Using VASP at the mBJ level, the effective hole mass and minimum direct gap were computed for 14 crystals of space group I-42m, and the table below reports them. The structures used here were relaxed beforehand with r2SCAN, a separate method from the one used for the properties.

| crystal | hole mass (mₑ) | minimum direct gap (eV) |
|---|---|---|
| BaHfAl2O6 | 1.24 | 4.8 |
| SrHfAl2O6 | 1.18 | 4.8 |
| Zr2HfTiO8 | 1.94 | 4.5 |
| NaLaHf2O6 | 1.57 | 4.2 |
| Mg2AlAgSe4 | 2.04 | 3.0 |
| Mg2GaAgSe4 | 2.23 | 2.6 |
| Zn2AlAgSe4 | 0.73 | 2.4 |
| Al4AsP3 | 0.39 | 2.3 |
| NaZn2AlTe4 | 0.50 | 2.3 |
| BeAl2SiAs4 | 0.30 | 1.9 |
| Zn2AlAuTe4 | 0.41 | 1.7 |
| In4AsP3 | 0.21 | 1.3 |
| In4As3P | 0.14 | 0.8 |
| NaLaPb2O6 | 0.74 | 0.7 |

The largest effective hole mass in this set belongs to Mg2GaAgSe4 (2.23 mₑ), and the smallest effective hole mass belongs to In4As3P (0.14 mₑ). Across the table, crystals with a larger effective hole mass mostly have a larger minimum direct gap as well, although the link is not strict. One exception is Mg2GaAgSe4 compared with SrHfAl2O6. Although the effective hole mass of Mg2GaAgSe4 is larger, at 2.23 mₑ against 1.18 mₑ, its minimum direct gap of 2.6 eV is smaller than the 4.8 eV of SrHfAl2O6. The comparison of NaLaPb2O6 with Al4AsP3 gives another exception. Although the effective hole mass of NaLaPb2O6 is larger at 0.74 mₑ, against 0.39 mₑ for Al4AsP3, its minimum direct gap of 0.7 eV is smaller than the 2.3 eV found for Al4AsP3. With effective hole mass values of 0.73 mₑ and 0.74 mₑ, Zn2AlAgSe4 and NaLaPb2O6 are close in this respect, but their minimum direct gap values of 2.4 eV and 0.7 eV set them clearly apart. Some of these crystals exist only on paper, and calculations like these cannot show whether all of them can be made.